**A comparison of Young's modulus and longitudinal speed of sound across crystals of three elements**

This table summarises the Young's modulus and longitudinal speed of sound of 11 crystals of three elements. The values are not measured but were calculated with PET-MAD-S 1.6 in UPET.

```json
[
  {"crystal": "Mg3CdTe4", "structure": "P-43m", "Young's modulus (GPa)": 31, "longitudinal speed of sound (km/s)": 3.5},
  {"crystal": "CaWS4", "structure": "I4_1/a", "Young's modulus (GPa)": 45, "longitudinal speed of sound (km/s)": 4.0},
  {"crystal": "PdMoS4", "structure": "Imma", "Young's modulus (GPa)": 53, "longitudinal speed of sound (km/s)": 3.9},
  {"crystal": "Sc2CS", "structure": "R3m", "Young's modulus (GPa)": 53, "longitudinal speed of sound (km/s)": 6.1},
  {"crystal": "ScAgS2", "structure": "P-42_1m", "Young's modulus (GPa)": 93, "longitudinal speed of sound (km/s)": 5.1},
  {"crystal": "Ga3As2N", "structure": "Cmc2_1", "Young's modulus (GPa)": 138, "longitudinal speed of sound (km/s)": 5.4},
  {"crystal": "MoSiC2", "structure": "P-4m2", "Young's modulus (GPa)": 153, "longitudinal speed of sound (km/s)": 7.1},
  {"crystal": "ZrHf4N5", "structure": "I4/mmm", "Young's modulus (GPa)": 331, "longitudinal speed of sound (km/s)": 5.7},
  {"crystal": "Sc2VN3", "structure": "P-3m1", "Young's modulus (GPa)": 412, "longitudinal speed of sound (km/s)": 9.7},
  {"crystal": "Zr3NbB8", "structure": "P6/mmm", "Young's modulus (GPa)": 429, "longitudinal speed of sound (km/s)": 8.4},
  {"crystal": "WMoB4", "structure": "P-3m1", "Young's modulus (GPa)": 466, "longitudinal speed of sound (km/s)": 7.3}
]
```

In general, the longitudinal speed of sound increases with the Young's modulus, although the correspondence is not strict. Ga3As2N departs from this tendency. Its Young's modulus is higher than that of Sc2CS (138 GPa against 53 GPa), yet its longitudinal speed of sound is lower (5.4 km/s against 6.1 km/s). The mean Young's modulus is 61 GPa among the 4 crystals that contain sulfur and 280 GPa among those that do not. Within this set, the highest Young's modulus belongs to WMoB4 (466 GPa), while the lowest Young's modulus is found for Mg3CdTe4 (31 GPa).